The table lists mean nearest-neighbour distance, electron affinity, minimum direct gap and ionisation energy for 8 films with (100) faces. All values were calculated with PBEsol in GPAW.

| crystal | crystal structure | film | mean nearest-neighbour distance (Å) | electron affinity (eV) | minimum direct gap (eV) | ionisation energy (eV) |
|---|---|---|---|---|---|---|
| GeTe(100) | – | 12 Å, Ge at the surface | 2.7482 | 3.8 | 0.502 | 4.25 |
| Ag2SnTe3(100) | Imm2 | 4.6 Å | 2.6820 | 4.2 | 0.634 | 4.82 |
| AlIn2As3(100) | I-4m2 | 6.3 Å | 2.5492 | 4.8 | 0.729 | 5.01 |
| SrAlGaSe4(100) | P4/nbm | 7.7 Å | 2.5110 | 3.8 | 2.456 | 6.11 |
| Al4GaAs5(100) | Imm2 | 6.0 Å | 2.4499 | 5.1 | 0.524 | 5.31 |
| Zn2HgSeS2(100) | Imm2 | 3.9 Å | 2.3095 | 3.8 | 2.016 | 5.81 |
| Si3GeC2(100) | Imm2 | 6.4 Å | 1.9266 | 4.8 | 0.560 | 5.15 |
| ZrTiO4(100) | Pmma | 3.9 Å | 1.8916 | 4.2 | 3.188 | 7.12 |

As a rule, the entries with a higher ionisation energy are those with a smaller mean nearest-neighbour distance. SrAlGaSe4(100) and Si3GeC2(100) go against this: SrAlGaSe4(100) has the higher ionisation energy of the two (6.11 eV against 5.15 eV), yet its mean nearest-neighbour distance is larger, 2.5110 Å against 1.9266 Å. GeTe(100) and ZrTiO4(100) mark the two ends of the range in mean nearest-neighbour distance, with 2.7482 Å and 1.8916 Å.